Calculated maximum atomic spin moment, degree of spin polarisation near the Fermi level and density of states near the Fermi level of crystals of space group Cmmm

The table lists the maximum atomic spin moment, degree of spin polarisation near the Fermi level and density of states near the Fermi level of 12 crystals of space group Cmmm, which we calculate with WC in SIESTA. A relaxation with PBEsol precedes these calculations and fixes the structures.

| crystal | max. spin moment of an atom (μB) | degree of spin polarisation (%) | DOS within 0.2 eV of the Fermi level (states/eV per atom) |
|---|---|---|---|
| Fe7Pt | 2.67 | 7 | 0.89 |
| Fe3Cu | 2.43 | 25 | 0.91 |
| MnMo | 1.63 | 40 | 0.97 |
| MnFe7 | 2.20 | 47 | 0.96 |
| FeNi2Pt | 2.99 | 62 | 1.03 |
| FeCo | 2.63 | 64 | 0.84 |
| Ni3Cu | 0.50 | 67 | 1.32 |
| CoNi2Pt | 1.84 | 70 | 1.36 |
| Co3Cu | 1.64 | 71 | 1.10 |
| HfVSe4 | 1.43 | 81 | 0.63 |
| HfVS4 | 1.10 | 88 | 0.61 |
| HfVO4 | 1.00 | 100 | 0.55 |

FeNi2Pt gives the largest maximum atomic spin moment, 2.99 μB. At the other end, Ni3Cu gives 0.50 μB. Sorting by maximum atomic spin moment, we find that the degree of spin polarisation near the Fermi level mostly falls as the maximum atomic spin moment rises.

FeNi2Pt departs from this tendency. Its maximum atomic spin moment is larger than that of Fe3Cu (2.99 μB against 2.43 μB), but its degree of spin polarisation near the Fermi level is higher (62 % against 25 %). FeCo and MnMo also depart from the tendency. FeCo has the larger maximum atomic spin moment of the two, at 2.63 μB against 1.63 μB, yet its degree of spin polarisation near the Fermi level of 64 % is higher than the 40 % of MnMo. Along the series HfVO4 1.00 μB, HfVS4 1.10 μB, HfVSe4 1.43 μB, where only one element moves down its group, the maximum atomic spin moment rises at each step. For the 5 crystals that contain iron, the mean maximum atomic spin moment is 2.58 μB, compared with 1.31 μB for the rest.